The following 9 crystals that contain zirconium were calculated with PBE, using VASP. For each crystal the table shows the formation energy and effective electron mass.

| crystal | structure | formation energy (eV/atom) | electron mass (mₑ) |
|---|---|---|---|
| ZrTi3O8 | P1 | -3.11 | 0.7 |
| Zr2HfGeO8 | I-4 | -3.02 | 1.3 |
| ZrHf2MoO8 | Amm2 | -3.00 | 1.1 |
| Zr2HfGeO8 | P-4m2 | -2.86 | 0.4 |
| Sr2ZrSnO6 | P4/mcc | -2.77 | 0.4 |
| Sr3ZrSn2O9 | Cmmm | -2.56 | 0.3 |
| Sr2ZrPbO6 | Pmm2 | -2.45 | 0.3 |
| ZrHfS4 | Imma | -1.56 | 0.3 |
| Zr3Si3N8 | Imm2 | -1.00 | 0.5 |

Looking at the formation energy column, the largest value is -1.00 eV/atom for Zr3Si3N8 and the smallest is -3.11 eV/atom for ZrTi3O8. Crystals with a higher formation energy mostly have a smaller effective electron mass, though this is a tendency and not a strict rule. Compare Zr3Si3N8 with Sr3ZrSn2O9. Although Zr3Si3N8 has the higher formation energy (-1.00 eV/atom versus -2.56 eV/atom), its effective electron mass of 0.5 mₑ is larger than the 0.3 mₑ of Sr3ZrSn2O9.